Maximum shift of a host atom, outward shift of the neighbours and gap between filled and empty levels across selenium vacancies in crystals that contain sulfur

The table lists maximum shift of a host atom, outward shift of the neighbours and gap between filled and empty levels for 15 selenium vacancies in crystals that contain sulfur, calculated with PBEsol in GPAW 26.7.0.

| crystal | crystal structure | defect | max. shift of a host atom (Å) | mean outward shift of neighbours (Å) | gap between filled and empty levels (eV) |
|---|---|---|---|---|---|
| Cd3Se2S | P3m1 | Se vacancy (site 1 of 4), cell of 35 atoms | 0.78 | -0.522 | 0.906 |
| Zn2Cd4Se5S | P3m1 | Se vacancy (site 3 of 5), cell of 35 atoms | 0.60 | -0.385 | 0.907 |
| Al2SeS | – | Se vacancy, sheet, cell of 35 atoms | 0.35 | -0.282 | 1.361 |
| Ga2SeS | – | Se vacancy, sheet, cell of 31 atoms | 0.38 | -0.276 | 1.150 |
| Ga6Te2Se3S | – | Se vacancy (site 2 of 2), sheet, cell of 35 atoms | 0.31 | -0.262 | 0.751 |
| Ga8Se7S | – | Se vacancy (site 1 of 3), sheet, cell of 31 atoms | 0.52 | -0.133 | 0.941 |
| Zn7Te3Se2S2 | Cm | Se vacancy (site 2 of 2), cell of 27 atoms | 0.82 | -0.081 | 1.152 |
| Ge8TeSe6S | P1 | Se vacancy (site 2 of 6), cell of 31 atoms | 0.50 | -0.074 | 0.000 |
| PtSeS | – | Se vacancy, sheet, cell of 35 atoms | 0.13 | -0.045 | 0.875 |
| GeSnSeS | R3m | Se vacancy, cell of 27 atoms | 0.42 | -0.019 | 0.000 |
| Rb2Li2SeS | P2_1/m | Se vacancy, cell of 23 atoms | 0.06 | 0.022 | 0.910 |
| InCuSeS | Pmm2 | Se vacancy, cell of 31 atoms | 0.53 | 0.025 | 0.357 |
| Sn3Se2S4 | – | Se vacancy, sheet, cell of 26 atoms | 0.55 | 0.077 | 0.660 |
| GeSeS | – | Se vacancy, sheet, cell of 35 atoms | 0.26 | 0.255 | 0.000 |
| TiSeS | – | Se vacancy, sheet, cell of 35 atoms | 0.34 | 0.331 | 0.000 |

A larger outward shift of the neighbours generally goes with a smaller gap between filled and empty levels, though not in every case. Compare the Se vacancy in Zn7Te3Se2S2 and the Se vacancy in Cd3Se2S: outward shift of the neighbours is -0.081 Å and -0.522 Å, gap between filled and empty levels is 1.152 eV and 0.906 eV. So the Se vacancy in Zn7Te3Se2S2 has the larger outward shift of the neighbours but the larger gap between filled and empty levels.